The following table covers 10 crystals that contain nitrogen. It shows their calculated volume per atom and density, obtained with PBE in VASP. Unlike the other columns, the mean atomic mass was not computed. It is simply read off from the formula.

<table>
<tr><th>crystal</th><th>structure</th><th>mean atomic mass (u)</th><th>volume per atom (Å³)</th><th>density (g/cm³)</th></tr>
<tr><td>Hf5NbN6</td><td>C2/m</td><td>89.1</td><td>11.538</td><td>12.83</td></tr>
<tr><td>Ti2W2CN</td><td>Imm2</td><td>81.6</td><td>12.619</td><td>10.73</td></tr>
<tr><td>ZrMo2N3</td><td>P-6m2</td><td>54.2</td><td>10.741</td><td>8.38</td></tr>
<tr><td>Mn3AgN</td><td>P-4m2</td><td>57.3</td><td>12.449</td><td>7.65</td></tr>
<tr><td>YGa3N4</td><td>Cmmm</td><td>44.3</td><td>11.128</td><td>6.61</td></tr>
<tr><td>ScAl2Ga4InN8</td><td>I-4m2</td><td>37.8</td><td>12.320</td><td>5.09</td></tr>
<tr><td>AlGa4P4N</td><td>Cm</td><td>44.4</td><td>18.787</td><td>3.92</td></tr>
<tr><td>RbScZnN2</td><td>P-4m2</td><td>44.8</td><td>19.469</td><td>3.82</td></tr>
<tr><td>KSrN</td><td>P4_2/mmc</td><td>46.9</td><td>27.383</td><td>2.84</td></tr>
<tr><td>Al2B4P5N</td><td>Cm</td><td>22.2</td><td>12.952</td><td>2.84</td></tr>
</table>

Of all the crystals here, KSrN has the largest volume per atom, with 27.383 Å³. The smallest volume per atom is found for ZrMo2N3, with 10.741 Å³. Sorting the rows by volume per atom reveals a pattern. Crystals whose volume per atom is larger tend to have a density that is lower, though not in every case. The tendency does not hold everywhere. Take Ti2W2CN and YGa3N4. The volume per atom of Ti2W2CN is 12.619 Å³ and that of YGa3N4 is 11.128 Å³, so Ti2W2CN has the larger volume per atom. Even so, the density of Ti2W2CN is higher than that of YGa3N4, 10.73 g/cm³ compared with 6.61 g/cm³. Compare Ti2W2CN with YGa3N4. The atoms of Ti2W2CN occupy more space, but they are heavier on average: 81.6 u against 44.3 u. Since density is the mean atomic mass over the volume per atom, Ti2W2CN ends up denser. As a rule, PBE overestimates volumes slightly. The densities it gives are then slightly too low.